For 9 crystals of three elements we calculated the density, bulk modulus and volume per atom with SevenNet-0, using SevenNet, and the results are collected in the following table.

```
crystal            structure  density (g/cm³)  bulk modulus (GPa)  volume per atom (Å³)
Zr6ZnCo                 Pm-3              6.9               86.84                  20.2
InCu4Ag                F-43m              9.1              116.72                  14.4
Pb4SeS3                 Pmmm              7.5               47.92                  27.8
NiCu2Pt                 P3m1             12.3              172.66                  12.8
NbV5Pt2                P-4m2             10.4              249.74                  14.7
Zr10Al3Sn3             P-62m              6.3               96.11                  22.2
InCu3O2                 Pmma              6.3               74.62                  14.9
Mg5SeS4               I4/mmm              3.0               69.97                  18.5
BaCuF3      cubic perovskite              5.5               69.08                  15.4
```

The bulk modulus and the density mostly rise together here. Not every pair fits. Zr10Al3Sn3 has a bulk modulus of 96.11 GPa and Pb4SeS3 one of 47.92 GPa, so the bulk modulus of Zr10Al3Sn3 is higher, but the density of Zr10Al3Sn3 is lower: 6.3 g/cm³, compared with 7.5 g/cm³ for Pb4SeS3. The bulk modulus spans from 47.92 GPa for Pb4SeS3 to 249.74 GPa for NbV5Pt2.